**Overview of the electron affinity, minimum direct gap and ionisation energy of films that contain oxygen**

I computed the electron affinity, minimum direct gap and ionisation energy of 14 films that contain oxygen at the RPBE level with VASP, and the table below summarizes the values. The structures used here are those obtained from an earlier relaxation with PBEsol.

| crystal | crystal structure | film | electron affinity (eV) | minimum direct gap (eV) | ionisation energy (eV) |
|---|---|---|---|---|---|
| Zr2Hf3O10(001) | – | 8 Å, Zr at the surface | 1.87 | 3.04 | 4.9 |
| MgO(10-10) | P6_3/mmc | 18.1 Å | 1.88 | 3.16 | 5.0 |
| YScO3(100) | C2/m | 17.5 Å | 1.91 | 3.85 | 5.8 |
| Mg3ZnO4(010) | C2/m | 7.5 Å | 3.00 | 1.39 | 4.4 |
| HfO2(100) | Pca2_1 | 5.2 Å | 3.07 | 4.18 | 7.2 |
| Hf3W2O10(001) | – | 8 Å, W at the surface | 3.32 | 0.47 | 3.7 |
| YTaO4(010) | P2_1/c | 9.9 Å | 3.52 | 3.71 | 7.2 |
| TaAlO4(010) | C2/c | 10.0 Å | 3.54 | 3.31 | 6.8 |
| Cu2O(111) | Pn-3m | 9.8 Å | 4.01 | 0.57 | 4.6 |
| Nb2O5(010) | Pmmn | 12.9 Å | 4.35 | 2.30 | 5.6 |
| SiO2(0001) | P3_221 | 5.5 Å | 4.51 | 3.73 | 8.1 |
| TiGe2O6(001) | C2 | 11.6 Å | 4.64 | 3.61 | 8.2 |
| Ti5Se2O8(001) | – | 12 Å, Se at the surface | 5.57 | 0.50 | 6.1 |
| Ti5S2O8(001) | – | 12 Å, S at the surface | 5.83 | 0.97 | 6.8 |

In this set, the minimum direct gap is largest for HfO2(100) and smallest for Hf3W2O10(001). Looking at the minimum direct gaps and ionisation energies together, a larger minimum direct gap is mostly accompanied by a higher ionisation energy. For Zr2Hf3O10(001) and Ti5Se2O8(001), the trend is reversed: Zr2Hf3O10(001) has the larger minimum direct gap of the two (3.04 eV and 0.50 eV), but the ionisation energy of Zr2Hf3O10(001) (4.9 eV) is lower than that of Ti5Se2O8(001) (6.1 eV).